## Computed shear modulus and Debye temperature across crystals of space group Pm

For 10 crystals of space group Pm we calculated the shear modulus and Debye temperature with PET-MAD-S 1.6 in UPET 0.3.1, and the results are in the table below.

| crystal | shear modulus (GPa) | elastic Debye temperature (K) |
|---|---|---|
| Si5C7 | 190.47 | 1177 |
| ZrHfCN | 160.01 | 570 |
| ZrTa3Si4 | 108.81 | 438 |
| Ta2WMoCN | 93.77 | 365 |
| ScAlGa2N4 | 84.77 | 621 |
| TiSi2Ge3N8 | 75.24 | 610 |
| Si5Ge5SnC | 47.87 | 401 |
| Hf2Ge3SnN8 | 37.67 | 328 |
| Al5InAs6 | 36.74 | 346 |
| Al2In2SbAs3 | 29.08 | 271 |

There is a rough trend that the Debye temperature is higher where the shear modulus is higher. ZrHfCN and ScAlGa2N4 go the other way. Although the shear modulus of ZrHfCN (160.01 GPa) is higher than that of ScAlGa2N4 (84.77 GPa), the Debye temperature of ZrHfCN (570 K) is lower than that of ScAlGa2N4 (621 K). The same happens with ZrTa3Si4 and TiSi2Ge3N8. Of the two, ZrTa3Si4 has the higher shear modulus (108.81 GPa vs. 75.24 GPa), while its Debye temperature (438 K) is lower than that of TiSi2Ge3N8 (610 K). The mean shear modulus is 123.03 GPa for the 4 crystals that contain carbon and 62.05 GPa for all other crystals in the table.

Whether all of these crystals can be made is not something these calculations show, and a few of them exist only on paper.